### Defect formation energy, outward shift of the neighbours and maximum shift of a host atom of zirconium vacancies

Here we compare 10 zirconium vacancies by their defect formation energy, outward shift of the neighbours and maximum shift of a host atom. All values come from calculations with PBE+D3(BJ) in VASP.

| crystal | crystal structure | defect | defect formation energy (eV) | mean outward shift of neighbours (Å) | max. shift of a host atom (Å) |
|---|---|---|---|---|---|
| ZrTiTe2Se2 | P2/m | Zr vacancy, −0.8% biaxial strain in the (001) plane, cell of 23 atoms | 4.70 | −0.1 | 0.285 |
| ZrIN | R-3m | Zr vacancy, cell of 23 atoms | 9.62 | 0.2 | 0.192 |
| Zr2HfSe6 | P-3m1 | Zr vacancy, cell of 35 atoms | 7.17 | −0.1 | 0.098 |
| ZrMoS4 | Pmma | Zr vacancy, cell of 23 atoms | 6.62 | −0.1 | 0.604 |
| ZrTiS4 | P-3m1 | Zr vacancy, cell of 23 atoms | 8.92 | 0.0 | 0.047 |
| ZrSnTe4 | P3m1 | Zr vacancy, cell of 23 atoms | 4.06 | −0.1 | 1.245 |
| Zr2SeS3 | P-3m1 | Zr vacancy (site 2 of 3), cell of 35 atoms | 7.08 | −0.2 | 1.044 |
| ZrSnSe2S2 | Pm | Zr vacancy, cell of 23 atoms | 6.53 | 0.0 | 0.785 |
| ZrWS4 | P-6m2 | Zr vacancy, cell of 23 atoms | 4.45 | −0.1 | 1.506 |
| ZrHfTe2Se2 | Pm | Zr vacancy, cell of 23 atoms | 4.93 | 0.0 | 0.158 |

Crystals with a higher defect formation energy mostly have a smaller maximum shift of a host atom. The tendency does not hold for the Zr vacancy in Zr2SeS3 and the Zr vacancy in ZrTiTe2Se2. Although the Zr vacancy in Zr2SeS3 has a higher defect formation energy (7.08 eV against 4.70 eV), its maximum shift of a host atom is larger than that of the Zr vacancy in ZrTiTe2Se2 (1.044 Å against 0.285 Å).

Crystals that contain tellurium, 3 in this table, reach a mean defect formation energy of 4.56 eV, while the others average 7.20 eV. The Zr vacancy in Zr2HfSe6 and the Zr vacancy in Zr2SeS3 have nearly the same defect formation energy (7.17 eV and 7.08 eV) but clearly different maximum shifts of a host atom (0.098 Å and 1.044 Å). The defects are neutral, and their energies refer to atoms exchanged with the pure elements.